# Results for crystals that contain calcium: density and band gap

The table lists the density and band gap of 15 crystals that contain calcium, as calculated at the r2SCAN+D3(BJ) level with VASP.

| crystal | density (g/cm³) | band gap (eV) |
|---|---|---|
| Ca5Ge3H (I4/mcm) | 3.29 | 0.00 |
| CaB6 (Pm-3m) | 2.48 | 0.00 |
| Ca3Ag3BiP2 (P-6) | 6.11 | 0.00 |
| Ca2FeClO3 (P4/nmm) | 3.68 | 0.00 |
| CaTe (rock salt) | 4.36 | 1.90 |
| Ca4As2O (I4/mmm) | 3.46 | 1.55 |
| Ca4P2O (I4/mmm) | 2.64 | 1.59 |
| Ca2PbO4 (Pbam) | 6.06 | 1.94 |
| CaLi4HgSn2 (R-3m) | 5.27 | 0.00 |
| Ca2P (R-3m) | 1.80 | 0.00 |
| CaMg2Cl6 (C2/m) | 2.35 | 5.74 |
| CaSnO3 (cubic perovskite) | 5.33 | 2.65 |
| CaGeH6 (R-3) | 2.50 | 1.02 |
| CaPb3 (Cu3Au type) | 9.47 | 0.00 |
| Ca4Bi2O (I4/mmm) | 5.42 | 1.17 |

For the crystals listed, the band gap does not follow the density in any evident way. The density of CaLi4HgSn2, 5.27 g/cm³, is close to that of CaSnO3, 5.33 g/cm³. The band gap, however, is 0.00 eV for CaLi4HgSn2 and 2.65 eV for CaSnO3.

Whether all of these crystals can be made is not shown by calculations of this kind, and some of them exist only on paper.